The table below gives the Debye temperature and volume per atom of 9 crystals that contain lead, which I calculated with PBEsol in VASP.

| crystal | structure | elastic Debye temperature (K) | volume per atom (Å³) |
|---|---|---|---|
| GePb2C | P-4m2 | 140.85 | 24.7 |
| CsPbI3 | cubic perovskite | 112.21 | 49.1 |
| Hg3PbSe4 | P-43m | 96.30 | 31.3 |
| SiPb6O8 | F-43m | 202.60 | 19.7 |
| FePbO2 | P4/mmm | 345.59 | 13.7 |
| AgPb3 | Cu3Au type | 113.53 | 26.5 |
| BaW2PbO8 | I-4 | 238.80 | 15.7 |
| SrPb | P4/mmm | 170.90 | 32.6 |
| Pb2SeS | P4/mmm | 215.30 | 27.1 |

I see a general tendency for the Debye temperature to decrease as the volume per atom increases. SrPb and AgPb3 go against this: SrPb has the larger volume per atom of the two (32.6 Å³ against 26.5 Å³), yet its Debye temperature is higher (170.90 K against 113.53 K). Averaged over the 3 crystals that contain oxygen, the volume per atom is 16.4 Å³. For the rest it is 31.9 Å³. The volume per atom ranges from 13.7 Å³ for FePbO2 to 49.1 Å³ for CsPbI3.